Gap between filled and empty levels, outward shift of the neighbours and maximum shift of a host atom of point defects in crystals that contain sulfur

Calculated values of the gap between filled and empty levels, outward shift of the neighbours and maximum shift of a host atom follow for 8 point defects in crystals that contain sulfur. The method is r2SCAN, and the program is VASP.

| crystal | crystal structure | defect | gap between filled and empty levels (eV) | mean outward shift of neighbours (Å) | max. shift of a host atom (Å) |
|---|---|---|---|---|---|
| CdZnS2 | P-4m2 | Cd-on-Zn antisite, cell of 32 atoms | 1.91 | 0.173 | 0.2 |
| Mg2Cd2Te3S | Pmm2 | Te vacancy (site 2 of 2), cell of 31 atoms | 1.85 | −0.214 | 0.9 |
| Zn2TeS | R3m | S-on-Te antisite, cell of 28 atoms | 1.00 | −0.218 | 0.2 |
| Mg2SeS | R3m | Mg vacancy (next to 1 S and 3 Se), cell of 31 atoms | 0.43 | 0.168 | 0.3 |
| PdPt3S4 | Fmmm | S vacancy, cell of 23 atoms | 0.42 | −0.067 | 0.1 |
| InAgS2 | I-42d | In-on-Ag antisite, cell of 32 atoms | 0.00 | 0.254 | 0.3 |
| ZnHgS2 | P3m1 | Hg vacancy, cell of 35 atoms | 0.00 | −0.232 | 0.3 |
| Hg2SeS | P3m1 | Hg vacancy (next to 3 S and 1 Se), cell of 35 atoms | 0.00 | −0.137 | 0.3 |

Sorting by the maximum shift of a host atom does not give any clear pattern in the gap between filled and empty levels.